Calculated with PBEsol in GPAW 26.7.0, the density, mean nearest-neighbour distance and minimum direct gap of 14 crystals of space group Fm-3m are listed here.

```
crystal	density (g/cm³)	mean nearest-neighbour distance (Å)	minimum direct gap (eV)
Cs2LuAgI6	5.29	3.1886	2.2
Cs2PtH6	4.50	1.9840	3.8
Ba2HfPbO6	8.38	2.2579	2.4
K2TlAgF6	4.66	2.3862	0.2
K2CuBiI6	4.69	3.0682	1.1
K3P	2.04	3.3961	1.0
BaSrHf2O6	7.92	2.2428	3.6
Sr2NbAlO6	5.54	2.0861	3.1
Na2PtH6	4.36	1.8451	4.2
KNa2IrF6	3.84	2.2553	1.5
NaAsF6	2.64	1.8267	5.1
Ba2BiPO6	7.52	2.0387	3.0
Cs3Bi	5.20	3.9792	0.9
K2LiBiI6	4.24	3.1591	2.2
```

The minimum direct gap is largest for NaAsF6 and smallest for K2TlAgF6. Broadly, mean nearest-neighbour distance falls as minimum direct gap rises.

The tendency fails for Cs2LuAgI6 and K2TlAgF6: minimum direct gap 2.2 eV against 0.2 eV, mean nearest-neighbour distance 3.1886 Å against 2.3862 Å. The crystal with the larger minimum direct gap, Cs2LuAgI6, has the larger mean nearest-neighbour distance. The minimum direct gap averages 1.2 eV among the 5 crystals that contain potassium and 3.1 eV among the rest.